## Table of maximum atomic spin moment, lattice parameter c and band gap on the k-point mesh: crystals of space group P-31c that contain fluorine

The table gives maximum atomic spin moment, lattice parameter c and band gap on the k-point mesh for 12 crystals of space group P-31c that contain fluorine, calculated with PBE+U in VASP. Gaps under 0.1 eV are given as zero. Mean atomic mass is taken from the formula rather than calculated.

```
crystal   max. spin moment of an atom (μB)  c (Å)  gap on the k-point mesh (eV)  mean atomic mass (u)
SrLiCrF6                               2.9  10.53                           4.3                 28.95
BaLiFeF6                               4.4  11.15                           4.1                 34.90
BaNaNiF6                               2.3  10.71                           2.6                 37.00
CaVAgF6                                1.9   9.58                           2.3                 34.76
LiCdNiF6                               2.3   9.64                           2.3                 32.45
CaCoAgF6                               3.2   9.38                           0.4                 35.65
CrCuPtF6                               3.0   9.56                           0.1                 47.18
MgVCuF6                                2.0   9.22                           0.1                 28.09
CdNiAgF6                               1.8   9.57                           0.0                 43.66
MgNiCuF6                               1.8   9.01                           0.0                 28.95
LiNiPbF6                               1.8   9.88                           0.0                 42.98
SrNiAgF6                               1.8  10.35                           0.0                 40.91
```

Crystals with a larger band gap on the k-point mesh mostly have a larger maximum atomic spin moment as well. BaNaNiF6 goes against this. Its band gap on the k-point mesh is larger than that of CaCoAgF6 (2.6 eV against 0.4 eV), yet its maximum atomic spin moment is smaller (2.3 μB against 3.2 μB). Among the crystals, the 6 that contain nickel average 2.0 μB in maximum atomic spin moment. The others average 2.9 μB.